Here are the calculated mean nearest-neighbour distance and formation energy for 16 crystals that contain germanium, obtained with PBEsol in SIESTA 5.4.2. The mean atomic mass column comes from the formula, not from the calculations.

| crystal | structure | mean nearest-neighbour distance (Å) | formation energy (eV/atom) | mean atomic mass (u) |
|---|---|---|---|---|
| Si4GeC3 | Cm | 1.87 | 0.5155 | 27.6 |
| ZnAl2GeO6 | I4/m | 1.88 | -1.6123 | 28.8 |
| SiGe3N4O2 | P1 | 1.75 | -0.9093 | 33.4 |
| SiGe2SnO8 | P2 | 1.85 | -1.8756 | 35.0 |
| Ti4Si3Ge | P2/m | 2.60 | -0.5983 | 43.5 |
| SiGe3 | P-3m1 | 2.42 | 0.0198 | 61.5 |
| MgGeAs2 | Pna2_1 | 2.49 | -0.2314 | 61.7 |
| WMoSi2Ge2 | Cm | 2.62 | -0.2797 | 80.2 |
| Ge3Sn | P-4m2 | 2.55 | 0.0397 | 84.1 |
| ZrAgGe2 | P4/nmm | 2.75 | -0.4680 | 86.1 |
| Ge2SnTe2Se | P-3m1 | 2.95 | -0.2148 | 99.7 |
| Ba4Ge2Te3Se4S | Pm | 2.66 | -1.3435 | 101.8 |
| GeSnPbC | P3m1 | 2.38 | 0.7717 | 102.6 |
| Ca2Ge3Pb3 | P-4m2 | 3.22 | -0.3011 | 115.0 |
| GeBiAsTe4 | I-4m2 | 2.96 | 0.0384 | 123.8 |
| LaPt2GeSn | Pmm2 | 2.71 | -0.8854 | 144.1 |

In most cases, the crystal with the larger mean nearest-neighbour distance also has the higher mean atomic mass. Not every pair follows the tendency. WMoSi2Ge2 has a larger mean nearest-neighbour distance than GeSnPbC (2.62 Å against 2.38 Å), yet its mean atomic mass of 80.2 u is lower than the 102.6 u of GeSnPbC. The mean nearest-neighbour distance is largest for Ca2Ge3Pb3 (3.22 Å) and smallest for SiGe3N4O2 (1.75 Å).